Listed here are Fermi velocity and mean nearest-neighbour distance for 9 crystals of space group R3m that contain silver. They were obtained from calculations with VASP 6.6.1 at the PBE level.

| crystal | mean Fermi velocity (×10⁵ m/s) | mean nearest-neighbour distance (Å) |
|---|---|---|
| Ag2HN | 2.06 | 1.6604 |
| FeAgSeO | 2.06 | 2.3379 |
| NiAgAsBr | 3.26 | 2.5286 |
| NiAg2Ru | 3.26 | 2.6243 |
| AlCoAg | 3.28 | 2.5375 |
| Al2CoAg | 3.49 | 2.6031 |
| Li2Ag | 8.76 | 2.7903 |
| CuAgSn | 9.42 | 2.7202 |
| GaCuAg | 10.32 | 2.6345 |

At the upper end of the mean nearest-neighbour distance range is Li2Ag with 2.7903 Å. At the lower end is Ag2HN with 1.6604 Å. The mean nearest-neighbour distance and the Fermi velocity broadly rise together: a larger mean nearest-neighbour distance usually comes with a higher Fermi velocity. A counterexample is Li2Ag against GaCuAg: its mean nearest-neighbour distance is larger (2.7903 Å against 2.6345 Å), but its Fermi velocity of 8.76 ×10⁵ m/s is lower than the 10.32 ×10⁵ m/s of GaCuAg. Al2CoAg and GaCuAg have nearly the same mean nearest-neighbour distance (2.6031 Å and 2.6345 Å) but clearly different Fermi velocities (3.49 ×10⁵ m/s and 10.32 ×10⁵ m/s).